### Density, bulk modulus, shear modulus and minimum optical phonon frequency across crystals of space group P6/mmm that contain boron

Below are the density, bulk modulus, shear modulus and minimum optical phonon frequency of 8 crystals of space group P6/mmm that contain boron, all computed with MACE-MPA-0 using MACE 0.3.16.

\begin{tabular}{lrrrr}
\hline
crystal & density (g/cm³) & bulk modulus (GPa) & shear modulus (GPa) & min. optical phonon at Γ (cm⁻¹) \\
\hline
TaB2 & 12.159 & 240.5 & 221.8 & 386.78 \\
HfB2 & 11.093 & 242.0 & 228.4 & 363.65 \\
MgB2 & 2.687 & 160.4 & 113.1 & 327.75 \\
WB2 & 12.992 & 259.3 & 140.0 & 294.75 \\
AlB2 & 3.204 & 245.7 & 70.7 & 244.99 \\
LaNi3B2 & 7.736 & 178.6 & 84.4 & 113.10 \\
TaMn2B6 & 8.146 & 240.5 & 170.8 & 106.13 \\
CeYIr6B4 & 14.516 & 247.2 & 118.9 & 66.94 \\
\hline
\end{tabular}

Crystals with a higher density mostly have a higher bulk modulus as well. Compare TaB2 and AlB2: the density of TaB2 is higher (12.159 g/cm³ against 3.204 g/cm³), but its bulk modulus is lower (240.5 GPa against 245.7 GPa). WB2 tops the table in bulk modulus with 259.3 GPa, while MgB2 is at the bottom with 160.4 GPa.